Maximum shift of a host atom, density of states near the Fermi level, defect formation energy and outward shift of the neighbours of titanium vacancies

Listed here are 17 titanium vacancies together with their maximum shift of a host atom, density of states near the Fermi level, defect formation energy and outward shift of the neighbours, each obtained from a PBEsol calculation in Quantum ESPRESSO 7.5.

```
crystal	crystal structure	defect	max. shift of a host atom (Å)	DOS within 0.4 eV of the Fermi level (states/eV per atom)	defect formation energy (eV)	mean outward shift of neighbours (Å)
Ti3NbO8	Cmmm	Ti vacancy (site 1 of 2), cell of 23 atoms	0.247	0.480	9.842	0.17
TiRuO4	P-42_1m	Ti vacancy, cell of 23 atoms	0.204	0.595	9.453	0.14
Ti4C3N	Pm-3m	Ti vacancy (next to 6 C), cell of 31 atoms	0.036	0.275	8.382	0.04
TiTaC2	R-3m	Ti vacancy, cell of 27 atoms	0.079	0.244	6.808	0.06
Ti5C2N3	C2/m	Ti vacancy (site 1 of 3), cell of 29 atoms	0.087	0.249	5.409	0.07
Ti3CN2	Immm	Ti vacancy (site 1 of 2), cell of 29 atoms	0.096	0.270	5.203	0.07
Ti5P4C	R-3m	Ti vacancy (site 3 of 3), cell of 29 atoms	0.174	0.460	4.444	-0.01
TiNbB4	P6/mmm	Ti vacancy, cell of 23 atoms	0.026	0.169	4.383	-0.03
TiWBSe	P-6m2	Ti vacancy, cell of 31 atoms	0.108	0.364	4.190	-0.08
Ti2N	I4_1/amd	Ti vacancy, cell of 29 atoms	0.118	0.579	4.137	0.03
Zr2TiN3	P-3m1	Ti vacancy, cell of 23 atoms	0.100	0.309	3.956	0.10
Ti2Nb2CN3	Cmmm	Ti vacancy, cell of 31 atoms	0.136	0.336	3.649	0.05
TiNbCo4	F-43m	Ti vacancy, cell of 23 atoms	0.251	1.410	2.972	-0.04
HfTiN2	P4/mmm	Ti vacancy, +2% biaxial strain in the (001) plane, cell of 31 atoms	0.144	0.392	2.827	0.12
Zr3TiN4	Pm-3m	Ti vacancy, cell of 31 atoms	0.140	0.360	2.587	0.14
MgTi2O4	spinel	Ti vacancy, cell of 27 atoms	0.231	0.469	1.913	0.16
Ti5Si3	P6_3/mcm	Ti vacancy (8-fold site), cell of 31 atoms	0.123	0.726	1.653	-0.07
```

On the whole, the maximum shift of a host atom follows the density of states near the Fermi level. Where the density of states near the Fermi level is higher, the maximum shift of a host atom is usually larger too. Not every pair follows it, however. For the Ti vacancy in Ti2N the density of states near the Fermi level is 0.579 states/eV per atom and for the Ti vacancy in HfTiN2 it is 0.392 states/eV per atom, so the Ti vacancy in Ti2N has the higher density of states near the Fermi level, but its maximum shift of a host atom of 0.118 Å is smaller than the 0.144 Å found for the Ti vacancy in HfTiN2. At 0.251 Å, the maximum shift of a host atom of the Ti vacancy in TiNbCo4 is the largest listed, whereas that of the Ti vacancy in TiNbB4, at 0.026 Å, is the smallest. The 3 crystals that contain oxygen have a mean maximum shift of a host atom of 0.227 Å, while the remaining ones average 0.116 Å.

The defect energies are for neutral defects, where atoms are exchanged with the pure elements.